## Maximum zone-centre phonon frequency without LO shift, mean nearest-neighbour distance, transverse speed of sound and Poisson's ratio of crystals of space group Amm2

This section reports calculated values of the maximum zone-centre phonon frequency without LO shift, mean nearest-neighbour distance, transverse speed of sound and Poisson's ratio for 8 crystals of space group Amm2. All calculations were carried out in SevenNet 0.13.0 at the SevenNet-l3i5 level.

\begin{tabular}{lrrrr}
\hline
crystal & max. phonon at Γ, no LO shift (cm⁻¹) & mean nearest-neighbour distance (Å) & transverse speed of sound (km/s) & Poisson's ratio \\
\hline
ZrHf3Si8 & 410.65 & 2.573 & 3.15 & 0.27 \\
NiCu4Au3Sn4 & 204.28 & 2.645 & 1.34 & 0.41 \\
ZrHf2NbO8 & 661.34 & 2.059 & 2.32 & 0.38 \\
Co3Cu3Sn2 & 214.92 & 2.572 & 1.83 & 0.39 \\
Y2AlRe2Sb & 363.98 & 2.757 & 2.09 & 0.36 \\
NiPd5Ge3 & 241.45 & 2.479 & 1.72 & 0.41 \\
Y2V2AlSb & 323.77 & 2.770 & 2.74 & 0.28 \\
La3AlO6 & 552.25 & 2.131 & 2.83 & 0.33 \\
\hline
\end{tabular}

Ordering the crystals by Poisson's ratio shows that the transverse speed of sound mostly runs the other way. Those with a higher Poisson's ratio usually have a lower transverse speed of sound. Against this tendency, ZrHf2NbO8 has a higher Poisson's ratio than Y2AlRe2Sb (0.38 and 0.36) but a higher transverse speed of sound (2.32 km/s and 2.09 km/s). For the rest of the table the mean Poisson's ratio is 0.37, whereas for the 3 crystals that contain aluminium it is 0.32.